For 6 point defects in crystals that contain oxygen, the maximum gap near the Fermi level and maximum atomic spin moment given below were obtained from GAM calculations carried out in VASP. All values refer to crystal structures that had been relaxed with HSE06 in an earlier step.

```
crystal  crystal structure                      defect  max. gap near the Fermi level (eV)  max. spin moment of an atom (μB)
Ca2PtO4               Pbam   F-doped, cell of 28 atoms                                0.42                               0.6
NbAlO4                C2/m   P-doped, cell of 48 atoms                                0.97                               0.4
BaTiO3                 R3m  Si-doped, cell of 35 atoms                                1.08                               0.5
ZrSiO4              I4_1/a  Sb-doped, cell of 48 atoms                                2.33                               0.3
SrAl4O7               C2/c  Pb-doped, cell of 48 atoms                                2.34                               0.2
Al2O3                 C2/m  As-doped, cell of 60 atoms                                2.55                               0.3
```

Maximum atomic spin moment and maximum gap near the Fermi level are negatively correlated in this set: crystals whose maximum atomic spin moment is larger mostly have a smaller maximum gap near the Fermi level. This does not apply to every pair. Si-doped BaTiO3 has a larger maximum atomic spin moment than P-doped NbAlO4 (0.5 μB and 0.4 μB) and nevertheless a larger maximum gap near the Fermi level (1.08 eV and 0.97 eV). For the crystals that contain aluminium, 3 in number, the maximum atomic spin moment averages 0.3 μB. The others average 0.5 μB.